Computed bulk modulus, mean nearest-neighbour distance, minimum optical phonon frequency and maximum zone-centre phonon frequency without LO shift for crystals of space group Amm2 that contain carbon

The values in this table come from SevenNet-l3i5 calculations in SevenNet and cover the bulk modulus, mean nearest-neighbour distance, minimum optical phonon frequency and maximum zone-centre phonon frequency without LO shift of 8 crystals of space group Amm2 that contain carbon.

```
crystal   bulk modulus (GPa)  mean nearest-neighbour distance (Å)  min. optical phonon at Γ (cm⁻¹)  max. phonon at Γ, no LO shift (cm⁻¹)
KB3C5                     86                                 1.64                            70.19                                1351.8
RbB3C5                    85                                 1.65                            51.42                                1351.4
CsB3C5                    89                                 1.67                            52.76                                1349.2
Si3SnC4                  190                                 1.93                           150.86                                 805.9
Ta2MoCN2                 331                                 2.06                            28.28                                 666.1
Nb7WCN5                  274                                 2.18                            74.74                                 572.0
Nb2WCN2                  305                                 2.21                            90.02                                 593.4
Ge7C                      64                                 2.25                            49.15                                 493.3
```

The bulk modulus ranges from 64 GPa for Ge7C to 331 GPa for Ta2MoCN2. The minimum optical phonon frequency does not follow the bulk modulus in any clear way here. In the series KB3C5 86 GPa, RbB3C5 85 GPa, CsB3C5 89 GPa, one element moves down its group, and the bulk modulus rises at some steps and falls at others. Among the 3 crystals that contain nitrogen, the mean bulk modulus is 303 GPa, against 103 GPa for all other entries.